### Crystals that contain oxygen compared by density and volume per atom

We calculated the density and volume per atom of 18 crystals that contain oxygen with rev-vdW-DF2 in VASP 6.6.1, and the results are listed below. Keep in mind that the mean atomic mass column is taken from the formula, not from the calculations.

\begin{tabular}{lrrr}
\hline
crystal & mean atomic mass (u) & density (g/cm³) & volume per atom (Å³) \\
\hline
HgO (P6/mmm) & 108 & 8.86 & 20.30 \\
BiClO (P4/nmm) & 87 & 7.66 & 18.82 \\
Sb2O3 (Fd-3m) & 58 & 5.70 & 16.99 \\
BaO2 (I4/mmm) & 56 & 5.56 & 16.85 \\
As2O3 (Fd-3m) & 40 & 4.06 & 16.20 \\
TiO (P4/mmm) & 32 & 3.28 & 16.16 \\
SiO2 (P6\_422) & 20 & 2.40 & 13.87 \\
CdO (rock salt) & 64 & 8.00 & 13.33 \\
KNbO3 (cubic perovskite) & 36 & 4.66 & 12.84 \\
SnO2 (rutile) & 50 & 6.73 & 12.39 \\
TiO2 (I4\_1/amd) & 27 & 3.84 & 11.50 \\
TiO2 (P4\_2/mnm) & 27 & 4.21 & 10.51 \\
FeO (rock salt) & 36 & 6.09 & 9.79 \\
TiO (WC type) & 32 & 5.51 & 9.62 \\
CoO (WC type) & 37 & 6.79 & 9.16 \\
Al2O3 (R-3) & 20 & 3.73 & 9.07 \\
Al2O3 (R-3c) & 20 & 3.92 & 8.64 \\
FeH2O2 (P-3m1) & 18 & 3.72 & 8.02 \\
\hline
\end{tabular}

If you sort the crystals by mean atomic mass, the volume per atom generally climbs along with it, if not at every single step. Not every crystal fits, though. CoO has a higher mean atomic mass than SiO2 (37 u against 20 u), yet a smaller volume per atom (9.16 Å³ against 13.87 Å³). Looking down the volume per atom column, the largest value belongs to HgO (20.30 Å³) and the smallest to FeH2O2 (8.02 Å³).